Computed elastic constant C44, shear modulus and mean nearest-neighbour distance of crystals that contain hydrogen

Below you will find 12 crystals that contain hydrogen with their elastic constant C44, shear modulus and mean nearest-neighbour distance, all of them computed with PBE in SIESTA 5.4.2.

| crystal | structure | C44 (GPa) | shear modulus (GPa) | mean nearest-neighbour distance (Å) |
|---|---|---|---|---|
| Mg2AsH | P4/mmm | 25 | 39 | 2.314 |
| LiH | rock salt | 50 | 44 | 2.014 |
| Ca2AsH | P4/mmm | 19 | 31 | 2.563 |
| NaHF2 | R-3m | 9 | 12 | 1.451 |
| Li2PdH4 | I4/mmm | 4 | 12 | 1.820 |
| RbKH2 | R-3m | 10 | 9 | 2.922 |
| KNaH2 | P4/mmm | 14 | 13 | 2.669 |
| NaZnH3 | cubic perovskite | 36 | 29 | 1.999 |
| KH | rock salt | 10 | 11 | 2.853 |
| LaH2F | P4/mmm | 4 | 13 | 2.316 |
| ScH2F | P4/mmm | 14 | 27 | 1.967 |
| FeCu2H6 | Fm-3m | 10 | 12 | 1.697 |

Crystals with a higher shear modulus mostly have a higher elastic constant C44 as well. LaH2F and RbKH2 go against this. The shear modulus of LaH2F is higher (13 GPa against 9 GPa), but its elastic constant C44 is lower than that of RbKH2 (4 GPa against 10 GPa).